Using the unnamed code with PBE, the mean nearest-neighbour distance and density of states near the Fermi level were computed for 13 films with (001) faces. The table below summarises the results.

```
crystal         crystal structure                     film  mean nearest-neighbour distance (Å)  DOS within 0.2 eV of the Fermi level (states/eV per atom)
MnFe6(001)                   C2/m                    5.6 Å                               2.4699                                                        1.7
Ni2Cu3Au(001)                   –  13 Å, Ni at the surface                               2.5550                                                        1.0
Fe3Ni4(001)                  C2/m                   17.4 Å                               2.4596                                                        1.0
CoMo2S4(001)                 C2/m                    5.4 Å                               2.2346                                                        0.9
Al2Mo3Ge4(001)                  –  12 Å, Al at the surface                               2.6599                                                        0.8
Cd2Ni3Sn2(001)               C2/m                    9.8 Å                               2.5650                                                        0.7
MnFeGe2(001)                 P2_1                    9.4 Å                               2.4143                                                        0.7
WMo(001)                     Imma                   18.0 Å                               2.7076                                                        0.6
S(001)                       Cmmm                   10.3 Å                               2.3452                                                        0.5
NiGe(001)                    Pnma                    8.8 Å                               2.3637                                                        0.5
Al(001)                       fcc                   10.1 Å                               2.8522                                                        0.5
MnTe2(001)                  Fd-3m                    8.2 Å                               2.6388                                                        0.4
TiC(001)                rock salt                   12.9 Å                               2.1255                                                        0.1
```

Knowing the mean nearest-neighbour distance of a crystal in this table gave little indication of its density of states near the Fermi level. The density of states near the Fermi level of MnFe6(001) was 1.7 states/eV per atom and that of Fe3Ni4(001) was 1.0 states/eV per atom, a clear difference, while their mean nearest-neighbour distance was nearly equal at 2.4699 Å and 2.4596 Å.